For 18 crystals that contain selenium we computed the band gap and volume per atom at the r2SCAN level in VASP. The results are given in the following table.

| crystal | band gap (eV) | volume per atom (Å³) |
|---|---|---|
| Y3BiSe2O4 (Amm2) | 2.2 | 17.82 |
| Zn3Se2S (Immm) | 0.0 | 17.96 |
| RhSe2 (Pa-3) | 0.0 | 18.47 |
| Ag2Se (I4/mmm) | 0.0 | 21.75 |
| Mg3CdSeS3 (Amm2) | 2.5 | 24.11 |
| Sc2GaInSe6 (R3) | 1.3 | 24.20 |
| ScGa2InSe6 (Imm2) | 0.0 | 25.22 |
| CdPb2SeS2 (I4/mmm) | 0.3 | 25.56 |
| ZnCd3Se2S2 (Cm) | 1.4 | 25.57 |
| Ge3SnTe2Se2 (C2/m) | 0.2 | 25.87 |
| Cd2Ge2Te2SeS (Pmm2) | 0.0 | 26.13 |
| Cd3SnTe2Se2 (C2/m) | 0.0 | 26.64 |
| ZrPbSe3 (P6_3/mmc) | 0.0 | 27.52 |
| HgCdSe2 (Cm) | 0.2 | 29.32 |
| BiSbTe2Se (Imm2) | 0.0 | 31.21 |
| NbAg3Te3Se (Ima2) | 1.2 | 32.17 |
| ZnHg7Te5Se3 (R3m) | 0.0 | 32.44 |
| Bi3SbTe5Se (Cm) | 0.7 | 34.73 |

Of all the crystals listed, Bi3SbTe5Se has the largest volume per atom at 34.73 Å³, while Y3BiSe2O4 has the smallest at 17.82 Å³. For this set of crystals, knowing the band gap tells us little about the volume per atom. The mean volume per atom is 29.88 Å³ for the group of 7 crystals that contain tellurium, against 23.41 Å³ outside that group.